**Crystals that contain titanium compared by band gaps**

The table below gives the band gaps of 9 crystals that contain titanium, calculated with AM05 in ABINIT. The crystal structures were relaxed beforehand with a different method, PBE. The mean atomic mass follows from the formula of each crystal and was not calculated.

```
crystal             mean atomic mass (u)  band gap (eV)
TiO2 (P3_121)                      26.62           3.34
TiO2 (P3_221)                      26.62           3.34
BaSrTi2O6 (Fm-3m)                  41.67           1.73
TiGe2SnO6 (P4/mmm)                 40.78           1.44
TiSiC2 (P3m1)                      24.99           1.04
TiSnS4 (I-4m2)                     49.14           0.44
TiGa2Ag (Heusler)                  73.80           0.00
TiCu2Ag (Heusler)                  70.71           0.00
TiNbC2 (P-6m2)                     41.20           0.00
```

As a rule, the crystals with a higher mean atomic mass have a smaller band gap, though the rule is not strict. A counterexample is BaSrTi2O6, which has a higher mean atomic mass than TiSiC2 (41.67 u against 24.99 u) and still a band gap that is larger (1.73 eV against 1.04 eV). BaSrTi2O6 and TiNbC2 have nearly the same mean atomic mass, 41.67 u and 41.20 u, but clearly different band gaps: 1.73 eV and 0.00 eV. The mean band gap is 2.46 eV for the 4 crystals that contain oxygen and 0.30 eV for all the others.